Calculated substitution energy, distance to the site's neighbours and change in volume per atom of iron-doped crystals

Listed are 9 iron-doped crystals with their substitution energy, distance to the site's neighbours and change in volume per atom, each calculated with MACE-MPA-0 in MACE 0.3.16.

```
crystal     crystal structure                                                               defect  substitution energy (eV)  mean distance to neighbours (Å)  change in volume (%)
ScAl2N3                P6_3mc                                           Fe-doped, cell of 36 atoms                      3.66                             1.97                 -1.53
Ti3MoSi4                 Pmmm  Fe-doped, −1.5% biaxial strain in the (010) plane, cell of 32 atoms                      0.23                             2.68                 -0.96
Al8CoCuRu2             P4/mmm                                           Fe-doped, cell of 48 atoms                      0.67                             2.50                 -0.82
Al6Cu2Ru                P-3m1                                           Fe-doped, cell of 36 atoms                      0.91                             2.45                 -0.81
TaWMo2                Heusler                                           Fe-doped, cell of 32 atoms                      0.58                             2.75                 -0.68
Al4SbP3                   R3m                                           Fe-doped, cell of 32 atoms                      1.89                             2.35                 -0.43
CoNi3Si8               P4/mmm                                           Fe-doped, cell of 48 atoms                     -0.10                             2.33                 -0.24
Ni3Pt2                   C2/m                                           Fe-doped, cell of 30 atoms                     -0.44                             2.64                  0.30
HfCo2             cubic Laves                                           Fe-doped, cell of 24 atoms                     -0.01                             2.43                  0.41
```

Where the change in volume per atom is larger, the substitution energy is mostly lower. A counterexample is Fe-doped Al4SbP3, whose change in volume per atom of -0.43 % is larger than the -0.96 % of Fe-doped Ti3MoSi4, while its substitution energy, 1.89 eV, is higher than the 0.23 eV found for Fe-doped Ti3MoSi4. The substitution energy of Fe-doped ScAl2N3, 3.66 eV, is the highest in the table, and that of Fe-doped Ni3Pt2, -0.44 eV, is the lowest. Averaged over the 4 crystals that contain aluminium, the substitution energy is 1.78 eV, against 0.05 eV for the rest. Defect energies are given for neutral defects, with atoms exchanged with the pure elements.